# Point defects in crystals that contain nitrogen: outward shift of the neighbours, defect formation energy, maximum shift of a host atom and density of states near the Fermi level

Below are 18 point defects in crystals that contain nitrogen with their outward shift of the neighbours, defect formation energy, maximum shift of a host atom and density of states near the Fermi level, each calculated with PBEsol using the unnamed plane-wave code.

```
crystal     crystal structure                                                                                         defect  mean outward shift of neighbours (Å)  defect formation energy (eV)  max. shift of a host atom (Å)  DOS within 0.4 eV of the Fermi level (states/eV per atom)
HfTi2CN2                 Imm2                                                                   Hf vacancy, cell of 29 atoms                                 0.048                           5.1                           0.14                                                        0.3
TaMoN2                  P-3m1                                                     Mo vacancy (site 1 of 2), cell of 31 atoms                                 0.020                           1.8                           0.13                                                        0.3
ZrHfTiN3                 Imm2                                                      N vacancy (site 1 of 3), cell of 29 atoms                                 0.066                           3.1                           0.13                                                        0.4
Ti3Nb2CN4                  Cm                                             Nb vacancy (next to 2 C and 4 N), cell of 29 atoms                                 0.028                           2.8                           0.12                                                        0.3
Zr5C3N2                  R-3m                                                     Zr vacancy (site 2 of 3), cell of 39 atoms                                 0.100                           6.5                           0.12                                                        0.2
Hf2Ti4C3N3                 Cm                                                      C vacancy (site 3 of 3), cell of 23 atoms                                 0.091                           1.1                           0.11                                                        0.3
TiTaNb2N4                P3m1  N vacancy (next to 3 Ta and 3 Ti), +1.5% biaxial strain in the (0001) plane, cell of 31 atoms                                 0.012                           3.1                           0.09                                                        0.4
HfTiCN                   R-3m                                                                    C vacancy, cell of 31 atoms                                 0.065                           1.3                           0.08                                                        0.3
ScN                 rock salt                                                                    N vacancy, cell of 31 atoms                                 0.074                           3.5                           0.07                                                        0.1
ZrHfCN                    R3m                                                                    N vacancy, cell of 27 atoms                                 0.063                           3.1                           0.07                                                        0.2
ZrHf2Ti2N5               C2/m                                      N vacancy (next to 2 Hf, 2 Ti and 2 Zr), cell of 29 atoms                                 0.049                           3.2                           0.06                                                        0.4
HfTaNb4N6                Amm2                                      N vacancy (next to 1 Hf, 3 Nb and 2 Ta), cell of 23 atoms                                 0.008                           2.9                           0.05                                                        0.3
ZrHfTa2N2                P4mm                                                            Ta-on-Hf antisite, cell of 24 atoms                                −0.043                           0.4                           0.04                                                        0.6
NbMoN2                  P-6m2                                                            Mo-on-Nb antisite, cell of 48 atoms                                −0.027                           1.7                           0.03                                                        0.5
Zr3HfCN3                 Amm2                                                              N-on-C antisite, cell of 32 atoms                                 0.009                          −1.7                           0.03                                                        0.3
Ta4NbN5                 P-6m2                                                      N vacancy (site 3 of 3), cell of 39 atoms                                 0.009                           5.1                           0.02                                                        0.2
TiW2CN2                 P-6m2                                                             W-on-Ti antisite, cell of 24 atoms                                −0.010                           2.2                           0.02                                                        0.1
Ta2NbN3                 P-62c                                                            Ta-on-Nb antisite, cell of 36 atoms                                −0.010                           0.0                           0.01                                                        0.1
```

The largest outward shift of the neighbours belongs to the Zr vacancy in Zr5C3N2, the smallest to the Ta-on-Hf antisite in ZrHfTa2N2. Where the outward shift of the neighbours is larger, the maximum shift of a host atom is mostly larger as well. The N vacancy in ScN runs against this: its outward shift of the neighbours is larger than that of the Mo vacancy in TaMoN2 (0.074 Å against 0.020 Å), but its maximum shift of a host atom is smaller (0.07 Å against 0.13 Å). The outward shift of the neighbours averages −0.001 Å over the 6 crystals that contain tantalum and 0.046 Å over all others.